# Calculated maximum atomic spin moment and volume per atom of crystals of three elements

For 11 crystals of three elements, the table gives maximum atomic spin moment and volume per atom. The values come from PBE+U calculations run in SIESTA. The mean atomic mass follows directly from each formula and is not a result of the calculations.

| crystal | structure | mean atomic mass (u) | max. spin moment of an atom (μB) | volume per atom (Å³) |
|---|---|---|---|---|
| CsMnF3 | cubic perovskite | 49 | 4.7 | 16.7 |
| MnNiF4 | Cmmm | 32 | 4.7 | 12.4 |
| K2MnF4 | I4/mmm | 30 | 4.7 | 17.0 |
| Rb3MnF6 | I4/mmm | 43 | 3.8 | 19.3 |
| LiCoF4 | I4_1/amd | 24 | 3.2 | 12.5 |
| LiCrF4 | I4_1/amd | 22 | 2.9 | 11.5 |
| K2CoF4 | I4/mmm | 30 | 2.7 | 15.9 |
| HfNiF6 | Fm-3m | 44 | 1.8 | 16.5 |
| TiNiF6 | Fm-3m | 28 | 1.8 | 15.1 |
| K2NiF4 | I4/mmm | 30 | 1.8 | 15.6 |
| Rb3RuF6 | I4/mmm | 47 | 0.8 | 20.3 |

Split by whether they contain manganese, the crystals differ in mean maximum atomic spin moment: 4.5 μB for those 4, 2.1 μB for the others. No clear trend links maximum atomic spin moment to volume per atom in this set.